The table lists the calculated volume per atom, minimum direct gap and density of 8 crystals that contain sulfur. All values were obtained with PBE in GPAW.

```
crystal    structure  volume per atom (Å³)  minimum direct gap (eV)  density (g/cm³)
K3GaS3        P2_1/c                  29.0                      2.8             2.32
AlCuS2      P6_3/mmc                  19.0                      1.7             3.38
NbCu3S4        P-43m                  21.4                      2.1             4.00
AgBS2            R3m                  16.7                      0.6             4.54
ZrPbS3          P4mm                  27.1                      1.8             4.84
In4Te2SeS         Pm                  30.6                      1.1             5.60
SnPbTeS           Cm                  29.9                      0.4             6.73
TlAu3S2         C2/m                  27.2                      0.8             8.75
```

TlAu3S2 shows the highest density in the table, 8.75 g/cm³. The lowest density, 2.32 g/cm³, belongs to K3GaS3. As a tendency, the crystals with the larger minimum direct gaps have the lower densities. The tendency does not hold for In4Te2SeS compared with AgBS2. Although the minimum direct gap of In4Te2SeS is larger, at 1.1 eV against 0.6 eV, its density of 5.60 g/cm³ is higher than the 4.54 g/cm³ of AgBS2.